In a series of UPET 0.3.1 calculations with PET-MAD-S 1.6, the estimated Vickers hardness, longitudinal speed of sound and bulk modulus were determined for 8 crystals that contain germanium, and the table summarizes the outcome.

```json
[
  {"crystal": "Si4GeC5", "structure": "P3m1", "estimated Vickers hardness (GPa)": 25.77, "longitudinal speed of sound (km/s)": 10.632, "bulk modulus (GPa)": 203},
  {"crystal": "SiGe4SnN8", "structure": "I-4", "estimated Vickers hardness (GPa)": 15.08, "longitudinal speed of sound (km/s)": 7.732, "bulk modulus (GPa)": 203},
  {"crystal": "SiGe3Sn2N8", "structure": "C2", "estimated Vickers hardness (GPa)": 13.47, "longitudinal speed of sound (km/s)": 7.219, "bulk modulus (GPa)": 185},
  {"crystal": "Si8Ge7C", "structure": "C2", "estimated Vickers hardness (GPa)": 8.86, "longitudinal speed of sound (km/s)": 6.499, "bulk modulus (GPa)": 89},
  {"crystal": "Si4GeSn", "structure": "C222_1", "estimated Vickers hardness (GPa)": 6.75, "longitudinal speed of sound (km/s)": 6.034, "bulk modulus (GPa)": 75},
  {"crystal": "GeSn2N4", "structure": "P2_1/m", "estimated Vickers hardness (GPa)": 6.42, "longitudinal speed of sound (km/s)": 5.848, "bulk modulus (GPa)": 138},
  {"crystal": "Si3Ge5Sn4", "structure": "Cm", "estimated Vickers hardness (GPa)": 4.76, "longitudinal speed of sound (km/s)": 4.513, "bulk modulus (GPa)": 58},
  {"crystal": "Si6Ge3Sn7", "structure": "Pm", "estimated Vickers hardness (GPa)": 4.47, "longitudinal speed of sound (km/s)": 4.513, "bulk modulus (GPa)": 56}
]
```

The longitudinal speed of sound and the estimated Vickers hardness broadly rise together: crystals whose longitudinal speed of sound is higher usually also have a higher estimated Vickers hardness. Of all the crystals listed, Si4GeC5 shows the highest estimated Vickers hardness (25.77 GPa) and Si6Ge3Sn7 the lowest (4.47 GPa).